# Crystals of two elements: band gaps

Below are band gaps for 11 crystals of two elements, as obtained from calculations with r2SCAN+D4 in the unnamed code. Mean atomic mass is given for reference and is fixed by the formula of each crystal.

```
crystal               band gap (eV)  mean atomic mass (u)
SnO (Pmn2_1)                    1.7                  67.4
LaF3 (P6_3/mmc)                 6.8                  49.0
InAs (Fm-3m)                    0.0                  94.9
CdI2 (P3m1)                     2.7                 122.1
TeO2 (P4_12_12)                 3.5                  53.2
TiO2 (C2/m)                     3.2                  26.6
Al2O3 (C2/m)                    5.6                  20.4
InSe (P6_3/mmc)                 0.9                  96.9
SiS2 (I-42d)                    3.4                  30.7
SrF2 (fluorite)                 7.6                  41.9
Sb2Te3 (tetradymite)            0.3                 125.3
```

Of all entries, SrF2 shows the largest band gap (7.6 eV) and InAs the smallest (0.0 eV). The data show a tendency for mean atomic mass to decrease as band gap increases: entries with a larger band gap mostly have a lower mean atomic mass. LaF3 and TiO2 do not follow this tendency. LaF3 has the larger band gap (6.8 eV against 3.2 eV), but its mean atomic mass is higher (49.0 u against 26.6 u). A second exception is CdI2 against InAs: the band gap of CdI2 is larger (2.7 eV against 0.0 eV), yet its mean atomic mass is higher (122.1 u against 94.9 u).